The table below lists the volume per atom, formation energy and elastic constant C12 of 13 crystals of four elements, calculated with PET-OMat-S in UPET. Unlike the other columns, the mean atomic mass is derived from the formula rather than from the calculations.

| crystal | structure | mean atomic mass (u) | volume per atom (Å³) | formation energy (eV/atom) | C12 (GPa) |
|---|---|---|---|---|---|
| HfCdSbN | P3m1 | 106.67 | 25.1 | −0.012 | 30.20 |
| LiAg2PS4 | I-42m | 47.74 | 21.6 | −0.439 | 32.36 |
| In4SbP2N | P-4m2 | 82.12 | 25.5 | 0.006 | 38.74 |
| Cd4SnSe3S2 | R-3m | 86.94 | 23.4 | −0.470 | 41.85 |
| KCrCuN2 | P-4m2 | 36.53 | 15.4 | −0.032 | 47.63 |
| TiNbAl2Cu4 | P4/mmm | 56.12 | 13.9 | −0.203 | 64.48 |
| Li2Co3Ni3C2 | P-4m2 | 39.08 | 10.3 | −0.026 | 76.05 |
| Zn2AuPtGe2 | R3m | 111.34 | 18.8 | −0.250 | 85.05 |
| Mn6AlBSb | P-6 | 54.35 | 12.7 | −0.071 | 86.34 |
| Cr4WMo3N8 | P-3m1 | 49.48 | 9.3 | −0.490 | 103.07 |
| Fe8Si6GeSn | R3 | 50.41 | 11.9 | −0.287 | 109.56 |
| Ti2V2CN | I-4m2 | 37.27 | 12.2 | −0.798 | 123.63 |
| TaNbCo9W | R3m | 82.34 | 11.9 | −0.170 | 161.67 |

In most cases, a crystal with a larger volume per atom than another has the lower elastic constant C12 of the two. Against this tendency, the elastic constant C12 of Ti2V2CN is higher than that of Li2Co3Ni3C2, 123.63 GPa as opposed to 76.05 GPa, even though Ti2V2CN has the larger volume per atom of the two (12.2 Å³ as opposed to 10.3 Å³). Similarly, TaNbCo9W has a larger volume per atom than Cr4WMo3N8 (11.9 Å³ and 9.3 Å³, respectively), whereas its elastic constant C12 is higher, at 161.67 GPa against 103.07 GPa for Cr4WMo3N8. At 161.67 GPa, TaNbCo9W has the highest elastic constant C12 in the table, and HfCdSbN, at 30.20 GPa, has the lowest. It remains open, from calculations like these, whether each crystal can be made. Some of them exist only on paper.